Volume per atom and minimum direct gap of crystals of four elements

For 16 crystals of four elements, the volume per atom and minimum direct gap below were calculated with PBE in VASP 6.6.1.

| crystal | structure | volume per atom (Å³) | minimum direct gap (eV) |
|---|---|---|---|
| Lu3CuTe2S3 | P-62m | 36.480 | 1.5 |
| BaPbBr2F2 | R-3m | 30.246 | 2.8 |
| Cd2HgSeS2 | P3m1 | 27.632 | 0.2 |
| RbKHgO2 | I4mm | 24.371 | 2.0 |
| Zn6Te2SeS3 | P3m1 | 23.763 | 0.2 |
| Mg3Zn2CdS6 | Pm | 22.566 | 2.1 |
| ZrSiGe2O8 | C2 | 17.972 | 4.3 |
| ZrHf2Pb3O9 | Pm | 14.702 | 2.9 |
| HfCdCu2O4 | C2/m | 14.636 | 1.4 |
| LuScBi2O6 | P3m1 | 14.037 | 1.7 |
| Na2TaNbO6 | C2/c | 13.986 | 3.9 |
| K3Ta2NbO9 | P-3m1 | 13.067 | 2.1 |
| Sr2TaGaO6 | I4/m | 12.670 | 4.1 |
| TaAlPb2O6 | P4/mmm | 12.566 | 1.6 |
| Na2NbSbO6 | P4/mmm | 12.440 | 1.6 |
| NaScTi2O6 | I-42m | 10.885 | 2.1 |

No clear trend links minimum direct gap and volume per atom across these crystals. The largest volume per atom belongs to Lu3CuTe2S3, the smallest to NaScTi2O6.